# Energy above the bulk and mean nearest-neighbour distance for a set of single layers that contain sulfur

Here we collect calculated energy above the bulk and mean nearest-neighbour distance for 8 single layers that contain sulfur. The calculations used vdW-DF-cx and were run in SIESTA.

| crystal | energy above the bulk (J/m²) | mean nearest-neighbour distance (Å) |
|---|---|---|
| SnTeS | 0.422 | 2.758 |
| In4TeSeS2 | 0.290 | 2.611 |
| TaWTe2S2 | 0.552 | 2.545 |
| Ge2SeS | 0.591 | 2.499 |
| WSeS | 0.435 | 2.468 |
| Zn2In2S5 | 0.898 | 2.417 |
| WMoS4 | 0.459 | 2.412 |
| CoSBr | 0.364 | 2.286 |

We see no clear trend connecting the mean nearest-neighbour distance to the energy above the bulk here.